## Band gap and density for a set of crystals of space group Fm-3m

For 12 crystals of space group Fm-3m we tabulate the band gap and density. These are computed results, obtained with PBE using VASP 6.6.1. Unlike the other columns, the mean atomic mass is fixed by the formula and was not computed.

```
crystal       mean atomic mass (u)  band gap (eV)  density (g/cm³)
Cs2PtI6                     135.81            0.7            4.976
AuSn3                       138.28            0.0            9.148
Ba2CoMoO6                    52.55            0.0            6.473
Cs2LiInCl6                   60.03            2.8            3.459
Ba2ZrRuO6                    56.29            0.0            6.628
Cs2CdFeSi6N6                 42.91            1.7            2.519
Cs2NaYF6                     49.17            6.9            4.209
Ti3Ta                        81.14            0.0            7.750
ScTaPb2S6                    83.27            0.2            5.856
MnCo6O8                      35.77            0.0            5.923
Cs2ReCl6                     73.86            1.2            3.704
CsRbCd2F6                    55.72            3.2            4.967
```

There is a tendency, rather than a strict rule, for a higher density to accompany a smaller band gap. One case running against this is Cs2NaYF6, whose density (4.209 g/cm³) exceeds that of Cs2CdFeSi6N6 (2.519 g/cm³) while its band gap (6.9 eV) is larger than that of Cs2CdFeSi6N6 (1.7 eV). The 6 crystals that contain caesium have a mean band gap of 2.8 eV, the others a mean of 0.0 eV. As a rule, PBE yields slightly larger volumes than measurement, and correspondingly slightly lower densities.